# Crystals of four elements, calculated volume per atom and density

Entries: 8 crystals of four elements. For each, volume per atom and density as calculated with PBEsol (VASP 6.6.1).

```
crystal      structure  volume per atom (Å³)  density (g/cm³)
Hf2TiTaSi4          Pm                15.715            9.221
CdSnSbBr          Pmmn                27.347            6.570
CoNi3PtGe         P3m1                11.723           11.869
VAg2PbO4         P-6m2                15.514            7.196
Al3GaIn2Sb6         Cm                30.857            4.982
VW3Si4Ge4         Imm2                13.961            9.965
Ta2CrCN2         P-6m2                10.015           12.544
HfTi2VSi4         Pmmm                14.473            6.275
```

- Of all entries, Ta2CrCN2 has the highest density and Al3GaIn2Sb6 the lowest (12.544 g/cm³ and 4.982 g/cm³).
- Crystals with a larger volume per atom mostly have a lower density.
- Hf2TiTaSi4 and HfTi2VSi4 go against the trend. Volume per atom: 15.715 Å³ and 14.473 Å³. Density: 9.221 g/cm³ and 6.275 g/cm³, so the density of Hf2TiTaSi4 is higher.
- Although Hf2TiTaSi4 has more volume per atom than HfTi2VSi4, it is denser, because its atoms are heavier on average (87.3 u against 54.7 u).